**Change in volume per atom, maximum gap near the Fermi level and distance to the site's neighbours for point defects in crystals that contain titanium**

We calculated the change in volume per atom, maximum gap near the Fermi level and distance to the site's neighbours for 7 point defects in crystals that contain titanium with PBE in SIESTA 5.4.2, and the results are listed below.

| crystal | crystal structure | defect | change in volume (%) | max. gap near the Fermi level (eV) | mean distance to neighbours (Å) |
|---|---|---|---|---|---|
| TiO2 | Fd-3m | Ge-doped, cell of 24 atoms | −1.3 | 3.4 | 1.7700 |
| ZrTiO4 | I-4m2 | Si-doped, cell of 30 atoms | −2.2 | 2.5 | 1.8474 |
| TiSi2O6 | C2 | Ag-doped, cell of 36 atoms | 0.8 | 2.7 | 2.0137 |
| TiSiO4 | Cmmm | 25% F | 5.4 | 2.1 | 2.1037 |
| Ba2TiSnO6 | P4mm | 8.33% F | 4.8 | 1.4 | 2.2888 |
| TiGeSn2Se8 | P-4 | Ga-doped, cell of 24 atoms | −2.9 | 0.8 | 2.4648 |
| SrTiO3 | P4/mmm | La-doped, +1% biaxial strain in the (001) plane, cell of 30 atoms | 0.1 | 2.0 | 2.7601 |

Of all the crystals in the table, La-doped SrTiO3 has the largest distance to the site's neighbours, 2.7601 Å, and Ge-doped TiO2 has the smallest, 1.7700 Å. There is a tendency here: a larger distance to the site's neighbours usually goes along with a smaller maximum gap near the Fermi level. Ag-doped TiSi2O6 and Si-doped ZrTiO4 go against this. With 2.0137 Å, Ag-doped TiSi2O6 has the larger distance to the site's neighbours (for Si-doped ZrTiO4 it is 1.8474 Å), but the maximum gap near the Fermi level of Ag-doped TiSi2O6, 2.7 eV, is larger than that of Si-doped ZrTiO4, 2.5 eV.